### Crystals of space group Pm: calculated density, minimum direct gap and volume per atom

Below are 9 crystals of space group Pm. Their density, minimum direct gap and volume per atom come from PBE+D3(BJ) calculations carried out in VASP. Only the mean atomic mass is taken from the formula. The other values are calculated.

| crystal | density (g/cm³) | minimum direct gap (eV) | mean atomic mass (u) | volume per atom (Å³) |
|---|---|---|---|---|
| Ti2AsPCl2 | 3.80 | 0.67 | 45 | 19.86 |
| NaSbBr2Cl2 | 3.53 | 2.16 | 63 | 29.46 |
| ZrHfSeS3 | 5.50 | 0.77 | 74 | 22.40 |
| Ga8Te3Se3S2 | 5.00 | 0.53 | 78 | 25.79 |
| Ga3In5Se5S3 | 5.01 | 0.59 | 80 | 26.40 |
| WMo3Se5S3 | 7.05 | 1.09 | 80 | 18.89 |
| Ta2Re2Se3S5 | 8.42 | 1.24 | 94 | 18.60 |
| WSeS | 8.76 | 1.16 | 98 | 18.64 |
| BiSb3Te2Se4 | 6.68 | 0.26 | 115 | 28.48 |

Crystals with a higher mean atomic mass mostly have a higher density as well. The tendency does not hold for BiSb3Te2Se4 and Ta2Re2Se3S5. Although BiSb3Te2Se4 has the higher mean atomic mass, 115 u compared with 94 u, its density of 6.68 g/cm³ is lower than the 8.42 g/cm³ of Ta2Re2Se3S5. More room per atom makes BiSb3Te2Se4 less dense than Ta2Re2Se3S5. The volume per atom is 28.48 Å³ for BiSb3Te2Se4 and 18.60 Å³ for Ta2Re2Se3S5, and this more than offsets the higher mean atomic mass of BiSb3Te2Se4.

Calculations of this kind do not show whether all of these crystals can be made. Some of them exist only on paper.